## Results for crystals of space group Pmm2: density and volume per atom

The table lists the density and volume per atom of 18 crystals of space group Pmm2, calculated with PET-OMAD-S in UPET 0.3.1.

```
crystal     density (g/cm³)  volume per atom (Å³)
W3MoO12               6.257                  13.9
ZrTiMo2Si4            5.934                  15.5
TiNbSiGe              6.426                  15.6
AlBSbAs               4.785                  20.3
Ta5MoN6              14.282                  10.5
SrPbAsI               4.554                  45.3
TiRuMo2CN             8.676                  11.7
Ti2TaAl5              5.435                  15.7
TiNb4VN6              7.643                  10.0
TiMoSnC               6.533                  17.4
AlGa3SbN3             5.376                  15.4
GaIn3As2P2            5.124                  25.4
ZnAg6Sn              10.140                  17.0
NbWSiGe               9.963                  15.7
NbReP2                9.768                  14.5
TiVCo2                7.518                  12.0
Al5GaP6               2.647                  20.4
ZrSi3Ge4              4.210                  23.0
```

In most cases, the density is lower where the volume per atom is larger. Compared with W3MoO12, ZnAg6Sn has a larger volume per atom, 17.0 Å³ against 13.9 Å³, and nevertheless a higher density, 10.140 g/cm³ against 6.257 g/cm³. Although the atoms of ZnAg6Sn occupy more volume than those of W3MoO12, they are heavier on average (104 u against 52 u), and this accounts for the higher density of ZnAg6Sn. Another counterexample involves TiMoSnC and AlGa3SbN3. Although TiMoSnC has the larger volume per atom of the two (17.4 Å³ against 15.4 Å³), its density of 6.533 g/cm³ is higher than the value of 5.376 g/cm³ for AlGa3SbN3. A larger volume per atom would lower the density of TiMoSnC, but its atoms weigh 69 u on average, compared with 50 u for AlGa3SbN3. The heavier atoms make TiMoSnC the denser of the two. At the extremes of density lie Ta5MoN6, with 14.282 g/cm³, and Al5GaP6, with 2.647 g/cm³.